The maximum atomic spin moments of crystals that contain oxygen

We calculated the maximum atomic spin moments of 14 crystals that contain oxygen using r2SCAN as implemented in VASP. The table below collects the values. The atomic positions and cells came from an earlier relaxation with PBE+U. The average atomic mass came from the formula alone, not from the calculations.

```
crystal      structure  max. spin moment of an atom (μB)  mean atomic mass (u)
Lu2MnO4         P4/ncc                               4.3                 66.98
Sr3MnRhO6         C2/c                               3.8                 46.97
VCdFeO4           Pnma                               4.1                 40.46
Cr2SbO5       I4_1/amd                               3.1                 38.22
Zn2CoSe2O9      P2_1/m                               2.7                 35.12
BaFe2B2O6       I4/mcm                               3.7                 33.33
CrMoO5            P4/n                               2.3                 32.56
K14Fe2O9            P1                               3.9                 32.12
LiCrGe2O6         C2/c                               2.9                 30.02
Rb2VSi3O9       P6_3/m                               1.0                 30.01
KNiBO3      P2_12_12_1                               1.6                 26.10
Na2VO2F          P-3m1                               1.8                 24.65
CaCo2C2O7          R32                               2.5                 24.50
Mg8CoNiO10          P1                               2.6                 23.60
```

No crystal in the table exceeded the maximum atomic spin moment of Lu2MnO4, which came to 4.3 μB, and none fell below the 1.0 μB of Rb2VSi3O9. Where the mean atomic mass was higher, the maximum atomic spin moment was usually larger too. The tendency did not hold for Rb2VSi3O9 and Mg8CoNiO10. Although Rb2VSi3O9 had the higher mean atomic mass, 30.01 u against 23.60 u, its maximum atomic spin moment was smaller (1.0 μB against 2.6 μB). The comparison of Cr2SbO5 with K14Fe2O9 turned up a further case. The mean atomic mass of Cr2SbO5 was higher (38.22 u versus 32.12 u), and yet the maximum atomic spin moment of Cr2SbO5 was smaller (3.1 μB versus 3.9 μB). Similar mean atomic masses did not mean similar maximum atomic spin moments: LiCrGe2O6 and Rb2VSi3O9 had 30.02 u and 30.01 u, but 2.9 μB and 1.0 μB. Among the 3 crystals that contain iron, the maximum atomic spin moment averaged 3.9 μB, against 2.6 μB among the rest.

Whether every one of these crystals could be made was not something the calculations could answer. Some were known only on paper.